Values of bulk modulus and Debye temperature for 15 crystals that contain tin. They were calculated in UPET 0.3.1 with PET-OMAD-S. Mean atomic mass does not depend on the calculations. The formula fixes it.

```
crystal         structure  bulk modulus (GPa)  mean atomic mass (u)  elastic Debye temperature (K)
MgSnN2                R3m               119.8                 42.76                         459.05
Cu3Sn          Cu3Au type               112.9                 77.34                         269.31
Pd2SnBi             P-6m2               104.0                135.13                         186.73
LuSc3Au4Sn4         P-43m                93.0                131.05                         244.86
Zn2GeSnP4             I-4                75.1                 55.75                         365.68
Si3Ge2Sn             Imm2                69.6                 58.04                         342.24
LuHgSn       half-Heusler                63.7                164.76                          80.39
Al3Sn            P6_3/mmc                63.5                 49.91                         170.88
SiGe10Sn               Pm                61.6                 72.76                         303.41
CdSnP2              I-42d                60.6                 73.27                         283.04
Si3Ge3Sn4            Imm2                56.7                 77.70                         264.75
CdCu2SnSe4           Ama2                55.5                 84.26                         187.13
SiSn8C               Imm2                53.2                 98.98                         186.53
Cd3SnTe4           I4/mmm                49.5                120.79                         197.20
CdSnSe2               R3m                40.0                 97.27                         163.85
```

Debye temperature ranges from 80.39 K for LuHgSn to 459.05 K for MgSnN2. The mean atomic mass mostly runs against the Debye temperature. A higher Debye temperature tends to mean a lower mean atomic mass. Si3Ge3Sn4 goes against this: its Debye temperature is higher than that of Al3Sn (264.75 K against 170.88 K), yet its mean atomic mass is higher (77.70 u against 49.91 u). A further case runs against the trend. Pd2SnBi has a higher Debye temperature than CdSnSe2 (186.73 K and 163.85 K). Even so, the mean atomic mass of Pd2SnBi is higher than that of CdSnSe2 (135.13 u and 97.27 u). Mean Debye temperature: 319.02 K for the 4 crystals that contain germanium, 220.82 K for the rest.